The shear modulus and longitudinal speed of sound of crystals that contain iron

This table collects 13 crystals that contain iron together with their shear modulus and longitudinal speed of sound. The values come from calculations with r2SCAN, run in the unnamed code.

\begin{tabular}{lrr}
\hline
crystal & shear modulus (GPa) & longitudinal speed of sound (km/s) \\
\hline
FeS2 (Pnnm) & 136.3 & 8.268 \\
FeRuS4 (P2/m) & 123.0 & 7.729 \\
FeSe2 (Pnnm) & 102.0 & 6.023 \\
FeRuSe4 (P2/m) & 94.4 & 5.862 \\
FeCoRuGe (R-3m) & 90.8 & 6.001 \\
FeTe2 (Pnnm) & 80.1 & 5.014 \\
Fe2Ni4Pt3 (C2/m) & 75.6 & 4.821 \\
MnFePd6 (Fm-3m) & 65.8 & 4.968 \\
LaScFeBiO6 (R3) & 63.6 & 5.478 \\
Sc2Al4FeGe2 (I4/mmm) & 61.4 & 6.504 \\
Sc2Ga4FeGe2 (I4/mmm) & 49.0 & 5.146 \\
FeSn (CsCl type) & 46.1 & 4.778 \\
V4Fe4Bi3Sb (P-43m) & 40.4 & 4.672 \\
\hline
\end{tabular}

There is a tendency here: a higher longitudinal speed of sound usually goes along with a higher shear modulus. Here is one case that does not fit: the longitudinal speed of sound is 6.504 km/s for Sc2Al4FeGe2 and 5.014 km/s for FeTe2, while the shear modulus is 61.4 GPa for Sc2Al4FeGe2 and 80.1 GPa for FeTe2, so Sc2Al4FeGe2 has the lower shear modulus of the two. Look at the series FeS2 136.3 GPa, FeSe2 102.0 GPa, FeTe2 80.1 GPa. Only one element is swapped, each time for the next one down its group, and the shear modulus goes down every time.